# Results for films with (110) faces: electron affinity, mean nearest-neighbour distance, band gap and surface energy

The table below lists the electron affinity, mean nearest-neighbour distance, band gap and surface energy of 9 films with (110) faces. I calculated all values with PBEsol in the unnamed plane-wave code.

```
crystal        crystal structure    film  electron affinity (eV)  mean nearest-neighbour distance (Å)  band gap (eV)  surface energy (J/m²)
CdTe(110)            zinc blende   6.9 Å                     3.7                               2.7677           1.51                   0.29
Cs2PtBr6(110)              Fm-3m  15.0 Å                     5.0                               2.7397           1.31                   0.11
Ga2GeTe(110)               I-42d   4.2 Å                     3.9                               2.4869           1.09                   0.49
AlAs(110)            zinc blende  14.1 Å                     4.6                               2.4421           0.74                   0.82
AlP(110)             zinc blende  17.4 Å                     4.7                               2.3512           1.04                   1.00
GaAlN2(110)               P4/mmm  12.4 Å                     3.5                               2.0491           0.88                   1.24
GaN(110)             zinc blende  14.6 Å                     4.3                               1.9189           1.55                   1.94
TiO2(110)                   Pbcn  10.5 Å                     4.7                               1.8457           2.64                   0.99
SiO2(110)                 rutile   8.9 Å                     4.2                               1.7343           3.57                   1.44
```

Knowing the surface energy of a crystal in this table tells me little about its electron affinity. Averaged over the 3 crystals that contain gallium, the electron affinity is 3.9 eV. The remaining crystals average 4.5 eV.